PBE calculations in VASP supply the maximum zone-centre phonon frequency without LO shift, volume per atom and minimum optical phonon frequency for the 8 crystals that contain germanium of this table.

| crystal | max. phonon at Γ, no LO shift (cm⁻¹) | volume per atom (Å³) | min. optical phonon at Γ (cm⁻¹) |
|---|---|---|---|
| GeC (R-3m) | 921 | 12.61 | 134.66 |
| TiBe2GeO6 (R3) | 778 | 9.92 | 107.25 |
| HfGeO4 (P2_1/c) | 773 | 11.18 | 65.08 |
| CdGeBiN (P3m1) | 593 | 24.26 | 48.85 |
| Si3Ge3Sn2 (Pm) | 394 | 25.17 | 44.34 |
| GePbS4 (Cmmm) | 303 | 23.88 | −120.34 |
| TaGe (P6_3/mmc) | 290 | 22.21 | 30.89 |
| Ge3Sn (P-3m1) | 261 | 27.11 | 36.58 |

Of the crystals listed, Ge3Sn has the largest volume per atom, at 27.11 Å³, and TiBe2GeO6 the smallest, at 9.92 Å³. As a rule, the volume per atom is smaller where the maximum zone-centre phonon frequency without LO shift is higher, with some exceptions. CdGeBiN runs against this: its maximum zone-centre phonon frequency without LO shift is higher than that of TaGe (593 cm⁻¹ against 290 cm⁻¹), yet its volume per atom is larger (24.26 Å³ against 22.21 Å³).

A negative phonon frequency in this table represents an imaginary mode. The structure with such a mode is not stable in its present form.